### Table of minimum direct gap and formation energy for a set of crystals of space group Cmc2_1

For 12 crystals of space group Cmc2_1, the minimum direct gap and formation energy have been calculated with PBE, using CP2K 2026.2. The results are collected in the table below.

| crystal | minimum direct gap (eV) | formation energy (eV/atom) |
|---|---|---|
| Ba2YInTe5 | 0.7 | −1.39 |
| Hf2N2O | 3.4 | −2.15 |
| ZrSiO4 | 5.0 | −2.96 |
| Sc2ZrGeO7 | 1.8 | −2.76 |
| ScIn2N3 | 1.7 | −0.52 |
| AlIn2N3 | 0.9 | −0.37 |
| ScNbO4 | 2.9 | −2.96 |
| ZrGeTe4 | 0.5 | −0.52 |
| Sc2TiGeO7 | 3.2 | −2.69 |
| TaAlO4 | 3.6 | −2.74 |
| Sr2YInTe5 | 0.8 | −1.31 |
| LaTaO4 | 3.7 | −3.26 |

On the whole, formation energy and minimum direct gap move in opposite directions across the table, although individual crystals depart from this. Hf2N2O and Sc2ZrGeO7 form an exception: the higher formation energy belongs to Hf2N2O (−2.15 eV/atom, compared with −2.76 eV/atom), whereas its minimum direct gap (3.4 eV) is larger than that of Sc2ZrGeO7 (1.8 eV). The tendency is not followed by ScIn2N3 and Ba2YInTe5 either. For ScIn2N3 the formation energy is −0.52 eV/atom and for Ba2YInTe5 it is −1.39 eV/atom, so that ScIn2N3 has the higher formation energy. Its minimum direct gap, however, is larger: 1.7 eV for ScIn2N3 against 0.7 eV for Ba2YInTe5. Taking separately the 7 crystals that contain oxygen, one obtains a mean formation energy of −2.79 eV/atom. The other crystals give a mean of −0.82 eV/atom. The values of formation energy are bounded by those of AlIn2N3 and LaTaO4, at −0.37 eV/atom and −3.26 eV/atom respectively.